# Data on gap between filled and empty levels and defect formation energy for point defects in crystals that contain bromine

Values of gap between filled and empty levels and defect formation energy are given for 8 point defects in crystals that contain bromine. All were calculated with PBE in SIESTA 5.4.2.

| crystal | crystal structure | defect | gap between filled and empty levels (eV) | defect formation energy (eV) |
|---|---|---|---|---|
| Au2BrCl | I4_1md | Au-on-Cl antisite, −2.4% biaxial strain in the (001) plane, cell of 32 atoms | 1.825 | 1.827 |
| LiCrAsBr | P3m1 | Cr-on-Li antisite, cell of 36 atoms | 0.177 | 2.100 |
| LiH2BrO | Cmcm | O interstitial, cell of 41 atoms | 2.524 | 0.540 |
| Cs2LiInBr6 | Fm-3m | Cs vacancy, cell of 29 atoms | 0.000 | 5.385 |
| Cs3Sb2Br9 | P-3m1 | Cs vacancy (site 2 of 2), cell of 27 atoms | 0.000 | 4.751 |
| CsKPdBr4 | Pmmm | Br vacancy, cell of 27 atoms | 0.346 | 2.148 |
| Sb4AsTe4Br | – | Sb vacancy (site 4 of 4), sheet, cell of 19 atoms | 0.000 | 1.197 |
| LiBr | rock salt | Br vacancy, cell of 53 atoms | 0.571 | 0.978 |

For the 3 entries that contain caesium, the mean gap between filled and empty levels is 0.115 eV, compared with 1.019 eV for all other entries. Where the defect formation energy is higher, the gap between filled and empty levels is mostly smaller. Against the trend, the Br vacancy in CsKPdBr4, although its defect formation energy (2.148 eV) is higher than that of the Sb vacancy in Sb4AsTe4Br (1.197 eV), has a gap between filled and empty levels of 0.346 eV, which is larger than the 0.000 eV of the Sb vacancy in Sb4AsTe4Br.